Table of bulk modulus, maximum zone-centre phonon frequency without LO shift, shear modulus and longitudinal speed of sound for crystals of space group P2/m

This table covers 10 crystals of space group P2/m. For each crystal it gives the bulk modulus, maximum zone-centre phonon frequency without LO shift, shear modulus and longitudinal speed of sound. The values come from calculations with MACE-MPA-0, run in MACE.

| crystal | bulk modulus (GPa) | max. phonon at Γ, no LO shift (cm⁻¹) | shear modulus (GPa) | longitudinal speed of sound (km/s) |
|---|---|---|---|---|
| CaIn2C2 | 66 | 637.7 | 26.68 | 4.417 |
| InCu2BiO4 | 96 | 576.5 | 27.36 | 4.411 |
| ZrNb3 | 136 | 156.0 | 21.21 | 4.551 |
| Mg4SiSnO8 | 144 | 772.5 | 89.13 | 7.866 |
| Al2CoNi | 145 | 348.4 | 58.51 | 6.207 |
| CrNiPdPt | 169 | 225.8 | 74.11 | 4.700 |
| MnFe3NiPt3 | 201 | 257.9 | 82.57 | 4.869 |
| Hf3NbO8 | 210 | 721.3 | 88.00 | 6.293 |
| CoNi2Pt | 220 | 259.8 | 104.64 | 5.370 |
| ZrTa2NbN4 | 321 | 484.5 | 58.89 | 6.012 |

Among these crystals, the shear modulus is highest for CoNi2Pt (104.64 GPa). It is lowest for ZrNb3 (21.21 GPa). In most cases, the crystal with the higher shear modulus also has the higher longitudinal speed of sound. MnFe3NiPt3 and Al2CoNi form an exception. MnFe3NiPt3 has the higher shear modulus of the two, with 82.57 GPa against 58.51 GPa. Its longitudinal speed of sound, however, is lower, with 4.869 km/s against 6.207 km/s. Consider the 3 crystals that contain platinum. Their shear modulus has a mean of 87.11 GPa. The other crystals have a mean shear modulus of 52.83 GPa.